**Mean nearest-neighbour distance, minimum optical phonon frequency and maximum zone-centre phonon frequency without LO shift of crystals of space group P-3m1**

We calculated the mean nearest-neighbour distance, minimum optical phonon frequency and maximum zone-centre phonon frequency without LO shift for 15 crystals of space group P-3m1, using PET-OMAD-S in UPET, and collected the results in the table that follows. The mean atomic mass is just the formula worked out, not something the calculations produce.

```
crystal    mean atomic mass (u)  mean nearest-neighbour distance (Å)  min. optical phonon at Γ (cm⁻¹)  max. phonon at Γ, no LO shift (cm⁻¹)
Pb3Te2Se                 159.30                               3.1430                             42.5                                115.72
Nb4W5                    143.42                               2.7299                             95.9                                227.66
Nb2W                     123.22                               2.7913                            127.5                                189.99
Cu3Pt2                   116.16                               2.4635                             84.9                                259.21
AgSn                     113.29                               2.9078                             16.9                                150.66
CuPdSb2                  103.37                               2.6721                             95.8                                219.62
ZrTaN2                    75.05                               2.2310                            127.4                                716.40
Ta2VC3                    74.81                               2.1530                            100.6                                683.71
Mg2PbSe2S                 74.30                               2.7484                             67.8                                303.07
TiTaN2                    64.21                               2.1532                            179.0                                497.15
Y3Mg2Zn                   63.45                               3.1502                             69.4                                238.87
GaIn2N3                   56.90                               2.2349                            107.6                                540.02
SrZn2P2                   56.07                               2.5502                             86.9                                311.02
Na2CuCl3                  35.98                               2.6529                            −25.6                                255.27
Si5C                      25.41                               2.1222                             69.0                                722.51
```

Looking across the table, a higher maximum zone-centre phonon frequency without LO shift tends to come with a smaller mean nearest-neighbour distance. Compare Y3Mg2Zn with Nb2W. The maximum zone-centre phonon frequency without LO shift is higher for Y3Mg2Zn (238.87 cm⁻¹ against 189.99 cm⁻¹), but the mean nearest-neighbour distance of Y3Mg2Zn is larger (3.1502 Å against 2.7913 Å). Y3Mg2Zn comes out with the largest mean nearest-neighbour distance in the table, 3.1502 Å, while Si5C has the smallest, 2.1222 Å. If you see a minus sign in front of a phonon frequency here, read it as an imaginary frequency. That means the structure, as it stands, is not stable.